Ionisation energy, band gap and electron affinity of films that contain silicon

Here you find calculated ionisation energy, band gap and electron affinity for 9 films that contain silicon. The method is PBEsol+D3(BJ), and the program is GPAW 26.7.0. The crystal structures were relaxed beforehand with another method, PBE.

```json
[
  {"crystal": "SiO2(0001)", "crystal structure": "P3_221", "film": "11.0 Å", "ionisation energy (eV)": 8.390, "band gap (eV)": 3.7, "electron affinity (eV)": 4.7},
  {"crystal": "SiGeO4(100)", "crystal structure": "Cmmm", "film": "6.1 Å", "ionisation energy (eV)": 8.115, "band gap (eV)": 2.9, "electron affinity (eV)": 5.2},
  {"crystal": "SiC(10-10)", "crystal structure": "P6_3mc", "film": "10.7 Å, H-capped", "ionisation energy (eV)": 4.860, "band gap (eV)": 2.5, "electron affinity (eV)": 2.3},
  {"crystal": "MgSiO3(001)", "crystal structure": "C2/c", "film": "7.4 Å", "ionisation energy (eV)": 5.877, "band gap (eV)": 2.5, "electron affinity (eV)": 3.4},
  {"crystal": "SiS2(110)", "crystal structure": "I-42d", "film": "14.0 Å", "ionisation energy (eV)": 6.773, "band gap (eV)": 2.4, "electron affinity (eV)": 4.3},
  {"crystal": "SnSiO4(010)", "crystal structure": "Cmmm", "film": "9.8 Å", "ionisation energy (eV)": 7.054, "band gap (eV)": 1.2, "electron affinity (eV)": 5.9},
  {"crystal": "ZnSiN2(11-20)", "crystal structure": "R3m", "film": "4.6 Å", "ionisation energy (eV)": 5.614, "band gap (eV)": 1.0, "electron affinity (eV)": 4.6},
  {"crystal": "Si2SO3(100)", "crystal structure": "–", "film": "8 Å, S at the surface", "ionisation energy (eV)": 4.357, "band gap (eV)": 0.6, "electron affinity (eV)": 3.8},
  {"crystal": "SiPbC2(11-20)", "crystal structure": "R3m", "film": "6.8 Å", "ionisation energy (eV)": 3.906, "band gap (eV)": 0.2, "electron affinity (eV)": 3.7}
]
```

As a rule, a larger band gap comes with a higher ionisation energy. There may be exceptions. Compare SiC(10-10) (band gap 2.5 eV, ionisation energy 4.860 eV) with SnSiO4(010) (band gap 1.2 eV, ionisation energy 7.054 eV). SiC(10-10) has the larger band gap, yet the lower ionisation energy. SiPbC2(11-20) has the smallest band gap of all entries. SiO2(0001) has the largest band gap.